Distance to the site's neighbours, change in volume per atom and maximum gap near the Fermi level of point defects in crystals that contain germanium

The table holds distance to the site's neighbours, change in volume per atom and maximum gap near the Fermi level for 8 point defects in crystals that contain germanium. The values come from PBE calculations run in VASP.

```
crystal	crystal structure	defect	mean distance to neighbours (Å)	change in volume (%)	max. gap near the Fermi level (eV)
Ge3N4	P6_3/m	B-doped, cell of 28 atoms	1.6225	-3.75	1.99
GeSn3O8	Immm	Ga-doped, cell of 24 atoms	2.0284	-1.75	0.83
HfGeSn2O8	Cmm2	Ga-doped, cell of 24 atoms	2.0376	-1.66	1.86
SiGe	zinc blende	12.5% Ga	2.4439	1.06	0.35
SiGeO4	P2_1/c	Al-doped, cell of 36 atoms	1.8978	1.29	2.70
Si3Ge3N8	P-6	6.25% O	1.9452	1.87	2.45
SiGeN2O	Cm	25% Bi	2.1852	3.64	2.34
Si2GeN4	I-42d	Se-doped, cell of 28 atoms	2.3060	6.39	0.83
```

Of all entries, SiGe with 12.5% Ga has the largest distance to the site's neighbours, at 2.4439 Å, and B-doped Ge3N4 the smallest, at 1.6225 Å. As a rule, a larger maximum gap near the Fermi level goes with a smaller distance to the site's neighbours, though not in every case.

Si3Ge3N8 with 6.25% O goes against this: its maximum gap near the Fermi level is larger than that of B-doped Ge3N4 (2.45 eV against 1.99 eV), yet its distance to the site's neighbours is larger (1.9452 Å against 1.6225 Å). One more exception: for SiGeN2O with 25% Bi the maximum gap near the Fermi level is larger than for Ga-doped GeSn3O8, 2.34 eV compared with 0.83 eV, but the distance to the site's neighbours is larger, 2.1852 Å compared with 2.0284 Å. The mean distance to the site's neighbours is 2.1556 Å among the 5 crystals that contain silicon and 1.8962 Å among the rest.